# Crystals of space group Cmmm compared by volume per atom and density of states near the Fermi level

Listed below are 14 crystals of space group Cmmm, each with its volume per atom and density of states near the Fermi level, all calculated with rSCAN as implemented in VASP 6.6.1.

```
crystal     volume per atom (Å³)  DOS within 0.2 eV of the Fermi level (states/eV per atom)
NiCu3                       11.2                                                        0.5
FeCo                        11.3                                                        0.5
Cu3Rh                       12.2                                                        0.7
Cu3Ag                       13.0                                                        0.3
W2SiGe                      14.9                                                        0.6
Ti2SiGe                     15.2                                                        0.5
TiMo                        15.8                                                        1.1
ZrTi2Si2Ge                  16.2                                                        0.5
TaMo                        16.7                                                        0.7
NbMo                        16.8                                                        0.6
TiTa                        17.5                                                        1.7
In3Ni2Pd                    18.2                                                        0.5
ZrSi                        18.2                                                        0.4
HfSnS4                      22.7                                                        0.0
```

In these data, knowledge of the volume per atom gives little indication of the density of states near the Fermi level. The volume per atom is largest for HfSnS4, at 22.7 Å³, and smallest for NiCu3, at 11.2 Å³. The mean volume per atom is 12.1 Å³ among the 3 crystals that contain copper and 16.7 Å³ among those that do not.